For 10 crystals that contain sulfur, the transverse speed of sound, formation energy and Young's modulus were computed at the PET-OMAD-S level with UPET 0.3.1. The table gives the results.

| crystal | structure | transverse speed of sound (km/s) | formation energy (eV/atom) | Young's modulus (GPa) |
|---|---|---|---|---|
| Sn2Pb2Se3S | I4/mmm | 1.796 | -0.4851 | 60 |
| MgCdSeS | Cm | 1.929 | -0.9518 | 41 |
| In2CuAsS2 | I-4m2 | 2.110 | -0.3795 | 62 |
| Cd4TeSe2S | Cm | 1.630 | -0.5226 | 40 |
| Cu2HgPbSeS3 | P1 | 1.564 | -0.2192 | 44 |
| In3SbS3 | R3c | 1.930 | -0.3670 | 53 |
| In3Te2S | P-3m1 | 1.614 | -0.3317 | 46 |
| LuScS3 | Pnma | 2.514 | -1.8243 | 84 |
| Hg6Te3Se2S | P3m1 | 1.249 | -0.1415 | 34 |
| Ag6BiPS6 | R3 | 1.132 | -0.1209 | 22 |

LuScS3 reaches the highest transverse speed of sound in the table (2.514 km/s), while Ag6BiPS6 has the lowest (1.132 km/s). Crystals with a higher Young's modulus mostly have a higher transverse speed of sound as well. Cu2HgPbSeS3 and Cd4TeSe2S go against this tendency. Cu2HgPbSeS3 has the higher Young's modulus (44 GPa against 40 GPa), yet its transverse speed of sound, 1.564 km/s, is lower than that of Cd4TeSe2S, 1.630 km/s. Crystals that contain tellurium (3 in the table) reach a mean transverse speed of sound of 1.498 km/s, compared with 1.854 km/s for the rest.